# Computed formation energy, density of states near the Fermi level and maximum atomic spin moment for a set of crystals of space group P-6m2 that contain ruthenium

The table below lists the formation energy, density of states near the Fermi level and maximum atomic spin moment of 6 crystals of space group P-6m2 that contain ruthenium, as calculated with PBE in Quantum ESPRESSO. The mean atomic mass listed for each crystal is fixed by its formula rather than computed.

```
crystal    formation energy (eV/atom)  DOS within 0.2 eV of the Fermi level (states/eV per atom)  mean atomic mass (u)  max. spin moment of an atom (μB)
Co3Cu5Ru2                      0.1123                                                       0.81                  69.7                             1.529
Al5Co3Ru2                      0.0462                                                       0.84                  51.4                             1.049
Co6RuW                         0.0585                                                       1.06                  79.8                             0.839
CoRu2Mo                        0.1341                                                       1.13                  89.3                             1.555
Co3Ru                          0.1349                                                       1.20                  69.5                             1.802
Co2NiRu                        0.1414                                                       1.38                  69.4                             1.571
```

A broad positive relation between formation energy and maximum atomic spin moment is observed: a higher formation energy mostly goes with a larger maximum atomic spin moment. A counterexample is Co6RuW, whose formation energy (0.0585 eV/atom) is higher than that of Al5Co3Ru2 (0.0462 eV/atom) but whose maximum atomic spin moment (0.839 μB) is smaller than the value for Al5Co3Ru2 (1.049 μB). Of the crystals listed, Co3Ru has the largest maximum atomic spin moment, 1.802 μB, and Co6RuW has the smallest maximum atomic spin moment, 0.839 μB.